**Lattice parameter a, Young's modulus and Poisson's ratio across crystals with the rock-salt structure**

Here you will find 8 crystals with the rock-salt structure, each with its lattice parameter a, Young's modulus and Poisson's ratio as calculated in VASP at the r2SCAN level.

```
crystal  a (Å)  Young's modulus (GPa)  Poisson's ratio
SiGe      5.20                   92.4             0.33
EuTe      6.54                   59.3             0.23
RbF       5.64                   37.2             0.30
KF        5.32                   47.2             0.28
GeC       4.35                  313.2             0.21
MgS       5.19                  141.2             0.21
LaN       5.30                  183.4             0.28
SnO       5.06                   69.7             0.39
```

Looking at the lattice parameter a, GeC is at the low end of the table with 4.35 Å and EuTe at the high end with 6.54 Å. As a rule, the lattice parameter a goes down as the Young's modulus goes up, though not in every case. LaN does not fit this tendency. Its Young's modulus is higher than that of SnO (183.4 GPa against 69.7 GPa), yet its lattice parameter a is larger (5.30 Å against 5.06 Å).